## Table of maximum shift of a host atom and outward shift of the neighbours: point defects in crystals that contain germanium

For 12 point defects in crystals that contain germanium, maximum shift of a host atom and outward shift of the neighbours were calculated with Tersoff, using LAMMPS. The table gives the results.

<table>
<tr><th>crystal</th><th>crystal structure</th><th>defect</th><th>max. shift of a host atom (Å)</th><th>mean outward shift of neighbours (Å)</th></tr>
<tr><td>Ge</td><td>I4_1/amd</td><td>Ge vacancy, +1% biaxial strain in the (001) plane, cell of 31 atoms</td><td>0.154</td><td>0.153</td></tr>
<tr><td>Si5Ge</td><td>Imm2</td><td>Si vacancy (next to 2 Ge and 2 Si), cell of 29 atoms</td><td>0.530</td><td>-0.096</td></tr>
<tr><td>Si2Ge</td><td>Cm</td><td>Si vacancy (site 1 of 8), cell of 23 atoms</td><td>0.229</td><td>0.141</td></tr>
<tr><td>SiGe11</td><td>Cm</td><td>Ge vacancy (site 3 of 11), cell of 23 atoms</td><td>0.170</td><td>0.128</td></tr>
<tr><td>Si9Ge5</td><td>R3m</td><td>Ge vacancy (site 5 of 5), cell of 41 atoms</td><td>0.245</td><td>0.102</td></tr>
<tr><td>Si3Ge2</td><td>R3m</td><td>Si-on-Ge antisite (next to 4 Ge), cell of 40 atoms</td><td>0.034</td><td>-0.029</td></tr>
<tr><td>Si3Ge5</td><td>Cm</td><td>Si-on-Ge antisite (site 4 of 10), cell of 32 atoms</td><td>0.038</td><td>-0.030</td></tr>
<tr><td>Si7Ge5</td><td>Cm</td><td>Ge vacancy (site 2 of 5), cell of 35 atoms</td><td>0.642</td><td>-0.131</td></tr>
<tr><td>SiGe5</td><td>Imm2</td><td>Ge vacancy (next to 4 Ge), cell of 29 atoms</td><td>0.130</td><td>0.120</td></tr>
<tr><td>Si3Ge</td><td>Pmm2</td><td>Si-on-Ge antisite, +1% biaxial strain in the (100) plane, cell of 32 atoms</td><td>0.035</td><td>-0.035</td></tr>
<tr><td>Si9Ge</td><td>Cm</td><td>Ge-on-Si antisite (site 2 of 9), cell of 30 atoms</td><td>0.035</td><td>0.035</td></tr>
<tr><td>Si3Ge7</td><td>R3m</td><td>Ge vacancy (site 2 of 7), cell of 29 atoms</td><td>0.111</td><td>0.101</td></tr>
</table>

The maximum shift of a host atom ranges from 0.034 Å for the Si-on-Ge antisite in Si3Ge2 to 0.642 Å for the Ge vacancy in Si7Ge5. No clear link between maximum shift of a host atom and outward shift of the neighbours appears here.